Here are 9 crystals of space group C2/m with their band gap and volume per atom. The values come from r2SCAN+D4 calculations run in VASP 6.6.1.

| crystal | band gap (eV) | volume per atom (Å³) |
|---|---|---|
| InSe | 1.40 | 27.24 |
| Hg3Bi2S2Cl8 | 3.37 | 26.73 |
| Cd3Bi2S2Cl8 | 3.04 | 26.08 |
| GaSe | 1.11 | 25.52 |
| As2Se3 | 0.79 | 24.25 |
| BiS2 | 1.33 | 24.09 |
| Zn3Bi2S2Cl8 | 3.04 | 23.73 |
| Se | 0.00 | 22.53 |
| Al3Cu | 0.00 | 14.48 |

Mean band gap: 3.15 eV for the 3 crystals that contain chlorine, 0.77 eV for all others. Crystals with a larger band gap mostly have a larger volume per atom as well, though not in every case. Compare Zn3Bi2S2Cl8 and GaSe: Zn3Bi2S2Cl8 has a band gap of 3.04 eV and GaSe one of 1.11 eV, so Zn3Bi2S2Cl8 has the larger band gap. Its volume per atom is smaller, though: 23.73 Å³ for Zn3Bi2S2Cl8, 25.52 Å³ for GaSe.